# Densities of states near the Fermi level of crystals that contain hafnium

Here we look at 10 crystals that contain hafnium. Their densities of states near the Fermi level, given in the table, come from calculations with PBE carried out in PySCF. The crystal structures used here had been relaxed beforehand with another method, PBEsol. Unlike the other columns, the mean atomic mass needs no calculation of this kind, since it follows from the formula.

| crystal | DOS within 0.2 eV of the Fermi level (states/eV per atom) | mean atomic mass (u) |
|---|---|---|
| HfW (CsCl type) | 1.53 | 181 |
| Hf2Ag (I4/mmm) | 0.41 | 155 |
| Hf3Zn2Au (P-3m1) | 0.95 | 144 |
| Hf4AlGaC2 (P-6m2) | 0.29 | 104 |
| HfN (NiAs type) | 0.25 | 96 |
| HfC (rock salt) | 0.13 | 95 |
| HfSi2 (Cmcm) | 0.22 | 78 |
| ZrHfN2 (P-6m2) | 0.26 | 74 |
| ZrHfC2 (P4/mmm) | 0.14 | 73 |
| HfB2 (P6/mmm) | 0.10 | 67 |

The density of states near the Fermi level is highest for HfW, at 1.53 states/eV per atom, and lowest for HfB2, at 0.10 states/eV per atom. Broadly speaking, the crystals with a higher density of states near the Fermi level are also those with a higher mean atomic mass, though the link is a tendency rather than a rule. A case that runs against it is ZrHfN2, whose density of states near the Fermi level of 0.26 states/eV per atom exceeds the 0.13 states/eV per atom of HfC, while its mean atomic mass of 74 u is lower than the value for HfC, 95 u.